## Minimum direct gap and electron affinity for a set of films with (11-20) faces

Calculated values of minimum direct gap and electron affinity are reported here for 14 films with (11-20) faces. All calculations used HSE06@PBE as implemented in GPAW. Relaxation of the structures had been done separately with PBEsol.

| crystal | crystal structure | film | minimum direct gap (eV) | electron affinity (eV) |
|---|---|---|---|---|
| BeO(11-20) | wurtzite | 8.1 Å | 7.6 | 1.058 |
| HfSiC2(11-20) | P6_3mc | 6.7 Å | 1.8 | 2.397 |
| LiAlS2(11-20) | P3m1 | 9.4 Å | 3.6 | 3.334 |
| GaAs(11-20) | wurtzite | 4.0 Å | 2.4 | 3.463 |
| LiSbTe2(11-20) | P-3m1 | 8.5 Å | 1.0 | 3.888 |
| Tl3AsSe3(11-20) | R3m | 14.6 Å | 1.3 | 3.605 |
| MgO(11-20) | wurtzite | 5.0 Å | 4.4 | 2.351 |
| InAgO2(11-20) | R-3m | 9.9 Å | 1.6 | 4.510 |
| LaYO3(11-20) | P3m1 | 3.8 Å | 4.6 | 1.236 |
| AlGaInAs3(11-20) | P3m1 | 6.2 Å | 1.2 | 4.579 |
| ZnTe(11-20) | wurtzite | 4.3 Å | 3.6 | 2.542 |
| AlSb(11-20) | wurtzite | 10.9 Å | 1.9 | 3.659 |
| LaLuY2O6(11-20) | P3m1 | 5.5 Å | 4.2 | 1.244 |
| GaP(11-20) | wurtzite | 5.7 Å | 2.2 | 4.354 |

Where the minimum direct gap is larger, the electron affinity is usually smaller. GaAs(11-20) and HfSiC2(11-20) do not follow this tendency. GaAs(11-20) has the larger minimum direct gap (2.4 eV against 1.8 eV), but its electron affinity is larger (3.463 eV against 2.397 eV). Averaged over the 5 entries that contain oxygen, the minimum direct gap is 4.5 eV, compared with 2.1 eV for the rest. The minimum direct gap ranges from 1.0 eV for LiSbTe2(11-20) to 7.6 eV for BeO(11-20).